## Gap between filled and empty levels and defect formation energy of chlorine vacancies from calculation

Here you find 8 chlorine vacancies with their gap between filled and empty levels and defect formation energy, each calculated with PBEsol in Quantum ESPRESSO.

```
crystal	crystal structure	defect	gap between filled and empty levels (eV)	defect formation energy (eV)
InCl	Cmcm	Cl vacancy, cell of 23 atoms	0.00	1.21
AgCl	rock salt	Cl vacancy, cell of 31 atoms	0.00	0.64
Na5BrCl4	R-3m	Cl vacancy (site 1 of 2), cell of 29 atoms	0.09	4.45
SrCl2	fluorite	Cl vacancy, cell of 23 atoms	0.49	0.62
Sc2BiClO4	P4/mmm	Cl vacancy, cell of 31 atoms	0.36	4.38
CsCl	CsCl type	Cl vacancy, cell of 31 atoms	0.41	4.47
Cs2InAgCl6	Fm-3m	Cl vacancy, cell of 29 atoms	0.00	2.41
Cs2InAgBr3Cl3	Fmm2	Cl vacancy (4-fold site), cell of 29 atoms	0.00	2.04
```

The gap between filled and empty levels and the defect formation energy show no clear relation in this table. The mean gap between filled and empty levels is 0.00 eV for the 3 crystals that contain indium and 0.27 eV for the rest. For the defect energies, we use neutral defects and exchange atoms with the pure elements.